We calculated the density of states near the Fermi level and defect formation energy of 11 gallium vacancies. The method was PBEsol, and the program was VASP 6.6.1.

| crystal | crystal structure | defect | DOS within 0.4 eV of the Fermi level (states/eV per atom) | defect formation energy (eV) |
|---|---|---|---|---|
| Mn3Ga | I4/mmm | Ga vacancy, cell of 31 atoms | 0.92 | 3.21 |
| GaInAsN | R3m | Ga vacancy, cell of 27 atoms | 0.17 | 2.43 |
| Be4GaRe | F-43m | Ga vacancy, cell of 23 atoms | 0.40 | 2.14 |
| Li4GaAu2As | R3m | Ga vacancy, cell of 31 atoms | 0.23 | 1.55 |
| Ga3InC3 | P-6m2 | Ga vacancy (4-fold site), cell of 27 atoms | 0.23 | 1.45 |
| Ca2GaSn | Amm2 | Ga vacancy, cell of 27 atoms | 0.44 | 1.38 |
| GaCuS2 | R-3m | Ga vacancy, cell of 27 atoms | 0.43 | 1.36 |
| AlGa7Au4 | Amm2 | Ga vacancy (site 2 of 5), cell of 23 atoms | 0.36 | 1.22 |
| NaGa4 | I4/mmm | Ga vacancy (4-fold site), cell of 24 atoms | 0.29 | 1.05 |
| Al2Ga | C2/m | Ga vacancy, cell of 35 atoms | 0.40 | 0.51 |
| Ga6AsN5 | P3m1 | Ga vacancy (site 6 of 6), cell of 35 atoms | 0.07 | -1.86 |

The density of states near the Fermi level does not follow the defect formation energy in any clear way here. The Ga vacancy in Mn3Ga has the highest defect formation energy in the table, 3.21 eV. The Ga vacancy in Ga6AsN5 has the lowest, -1.86 eV.

These are neutral defects. The energies are given for atoms exchanged with the pure elements.